## Point defects in crystals that contain vanadium, change in volume per atom, density of states near the Fermi level and distance to the site's neighbours

Here are 9 point defects in crystals that contain vanadium. Their change in volume per atom, density of states near the Fermi level and distance to the site's neighbours were calculated with PBE in the unnamed code.

```
crystal,crystal structure,defect,change in volume (%),DOS within 0.4 eV of the Fermi level (states/eV per atom),mean distance to neighbours (Å)
Ti2TaVSi4,Pmm2,"Nb-doped, cell of 32 atoms",1.21,0.568,2.82
VAl3,I4/mmm,20% Ta,1.78,0.275,2.80
V5Si3,P6_3/mcm,"W-doped, cell of 32 atoms",0.98,0.964,2.53
V2MnFe,P4/mmm,12.5% Cr,0.02,0.829,2.49
VSiC2,P3m1,12.5% Bi,3.87,0.411,2.34
V2W5N7,Amm2,7.14% C,0.06,0.475,2.18
VInO3,R32,16.7% F,4.93,0.339,2.16
Nb4V2C3,C2/m,12.5% W,0.37,0.564,2.12
TiV3O8,P2/m,6.25% P,9.65,0.457,1.64
```

- TiV3O8 with 6.25% P tops the table in change in volume per atom with 9.65 %, while V2MnFe with 12.5% Cr sits at the bottom with 0.02 %.
- A larger change in volume per atom usually goes with a lower density of states near the Fermi level.
- Compare TiV3O8 with 6.25% P and VAl3 with 20% Ta: the change in volume per atom of TiV3O8 with 6.25% P is larger (9.65 % against 1.78 %), while its density of states near the Fermi level is higher (0.457 states/eV per atom against 0.275 states/eV per atom).